### Table of formation energy, volume per atom and minimum optical phonon frequency for crystals that contain antimony

We have now calculated the formation energy, volume per atom and minimum optical phonon frequency for 11 crystals that contain antimony, using PET-MAD-S 1.6 in UPET 0.3.1, and the results are collected in the table.

```
crystal     structure  formation energy (eV/atom)  volume per atom (Å³)  min. optical phonon at Γ (cm⁻¹)
Al2SbAs2P          Cm                      -0.217                  24.3                             79.7
Li2CdSb       Heusler                      -0.435                  19.4                             63.3
Ga4SbAsP2          Cm                      -0.378                  22.9                             60.5
Al2InSb2As         Cm                      -0.323                  28.8                             51.4
Na7Pt4Sb           R3                      -0.122                  25.5                             39.8
AlIn4Sb5          R3m                      -0.234                  33.8                             27.4
SrSbBr           Fdd2                      -1.108                  35.4                             15.1
La2BiSb3         Aem2                      -0.967                  31.5                            -31.4
CsKAgSbCl6     P4/nmm                      -1.481                  30.1                            -40.7
Al3Ag5Sb4        Pmm2                       0.184                  21.1                            -50.7
Cu3SbS4         I-43m                       0.206                  17.6                            -88.2
```

- Al2SbAs2P comes out on top for minimum optical phonon frequency with 79.7 cm⁻¹, while Cu3SbS4 sits at the bottom with -88.2 cm⁻¹.
- We see no clear relation between the minimum optical phonon frequency and the formation energy in this table.
- The 3 crystals that contain arsenic have a mean minimum optical phonon frequency of 63.9 cm⁻¹, compared with -8.2 cm⁻¹ for the rest.

The phonon frequencies below follow the usual convention, with imaginary frequencies listed as negative numbers. A structure with any of these is not stable in this form.